## Table of band gaps for crystals that contain hafnium

This table gives the band gaps of 13 crystals that contain hafnium. The values come from revPBE calculations run in GPAW 26.7.0. These calculations start from structures relaxed with PBE+D3(BJ). The mean atomic mass follows directly from the formula of each crystal.

```
crystal             band gap (eV)  mean atomic mass (u)
HfCl4 (P2/c)                4.000                    64
HfTiN2Cl2 (P2_1/m)          1.038                    54
ZrHf3S8 (P-3m1)             0.817                    74
Hf3SeS5 (P31m)              0.807                    86
Hf2PtSnS8 (P2/m)            0.685                    77
HfSn2Se3S3 (P3m1)           0.639                    83
HfSeS (Cm)                  0.594                    97
HfSnSe3S (P3m1)             0.535                    94
Hf3Se5S (P31m)              0.417                   107
HfSe2 (CdI2 type)           0.318                   112
HfPtSe2S2 (P2/m)            0.239                    99
Hf2TeSeS2 (P3m1)            0.000                   105
HfTeS (P3m1)                0.000                   113
```

Split the table by whether the crystals contain sulfur. The 10 that do have a mean band gap of 0.473 eV. The others average 1.785 eV. The mean atomic mass and the band gap tend to move in opposite directions. Where the mean atomic mass is higher, the band gap is mostly smaller.

Hf3Se5S and HfPtSe2S2 go against this tendency. Hf3Se5S has the higher mean atomic mass of the two (107 u against 99 u). Yet its band gap is larger (0.417 eV against 0.239 eV). Likewise, HfSe2 runs against the tendency when compared with Hf2TeSeS2. Its mean atomic mass of 112 u is higher than the 105 u of Hf2TeSeS2. Its band gap of 0.318 eV is larger than the 0.000 eV of Hf2TeSeS2. The revPBE band gaps tend to be smaller than measured band gaps.